**Results: substitution energy, change in volume per atom and distance to the site's neighbours of bismuth-doped crystals**

Below are the substitution energy, change in volume per atom and distance to the site's neighbours of 18 bismuth-doped crystals. Every value was computed with r2SCAN using the unnamed code.

| crystal | crystal structure | defect | substitution energy (eV) | change in volume (%) | mean distance to neighbours (Å) |
|---|---|---|---|---|---|
| Ti2Sn | P6_3/mmc | Bi-doped, cell of 36 atoms | 0.939 | 0.515 | 2.962 |
| TiMo3N4 | P-6m2 | Bi-doped, cell of 32 atoms | 5.874 | 4.018 | 2.430 |
| GeSn2Te4 | P-1 | Bi-doped, cell of 35 atoms | 0.051 | 0.848 | 3.138 |
| Zn5Be2Se3S4 | R3m | Bi-doped, cell of 42 atoms | 3.700 | 1.603 | 2.543 |
| ZnCuAgSnSe4 | I-4 | Bi-doped, cell of 32 atoms | 0.952 | 1.254 | 2.764 |
| Zr7HfN8 | C2/m | Bi-doped, cell of 32 atoms | 7.648 | 2.277 | 2.404 |
| BeTe | wurtzite | Bi-doped, cell of 36 atoms | 2.540 | 0.227 | 2.494 |
| ScTaO4 | P2/c | Bi-doped, cell of 24 atoms | 8.188 | 2.006 | 2.099 |
| SnPb3O6 | R-3 | Bi-doped, cell of 40 atoms | 2.595 | 2.576 | 2.139 |
| SiGeSn2 | P3m1 | Bi-doped, cell of 32 atoms | 0.865 | 1.234 | 2.769 |
| SnPb5Te4S2 | Pm | Bi-doped, cell of 24 atoms | 1.289 | −0.671 | 3.107 |
| TaW7N8 | Pm | Bi-doped, cell of 32 atoms | −0.386 | 13.622 | 2.850 |
| SiGe | P-6m2 | Bi-doped, +0.8% biaxial strain in the (0001) plane, cell of 36 atoms | 1.579 | 0.849 | 2.670 |
| Hg2SeS | P3m1 | Bi-doped, cell of 32 atoms | 1.668 | 2.410 | 2.801 |
| ZnTe | wurtzite | Bi-doped, cell of 36 atoms | 2.787 | 2.984 | 3.052 |
| WSi2 | P6_222 | Bi-doped, cell of 27 atoms | 5.267 | 4.311 | 2.766 |
| Sr3Ti2O7 | I4/mmm | Bi-doped, cell of 48 atoms | 9.243 | 3.482 | 2.150 |
| Cu2SiS3 | Cc | Bi-doped, cell of 36 atoms | 1.976 | 3.778 | 2.644 |

The distance to the site's neighbours is largest for Bi-doped GeSn2Te4 and smallest for Bi-doped ScTaO4, at 3.138 Å and 2.099 Å respectively. Crystals with a higher substitution energy mostly show a smaller distance to the site's neighbours, with some exceptions. Comparing Bi-doped ZnTe and Bi-doped ZnCuAgSnSe4 shows an exception. The substitution energy is higher for Bi-doped ZnTe (2.787 eV) than for Bi-doped ZnCuAgSnSe4 (0.952 eV). The distance to the site's neighbours, however, is larger for Bi-doped ZnTe (3.052 Å) than for Bi-doped ZnCuAgSnSe4 (2.764 Å). The same happens with Bi-doped WSi2 and Bi-doped BeTe: Bi-doped WSi2 has the higher substitution energy (5.267 eV vs 2.540 eV), while its distance to the site's neighbours (2.766 Å) is larger than that of Bi-doped BeTe (2.494 Å). The mean distance to the site's neighbours is 2.129 Å for the 3 crystals that contain oxygen and 2.760 Å for all the others. These are neutral defects. Their energies assume that atoms are exchanged with the pure elements.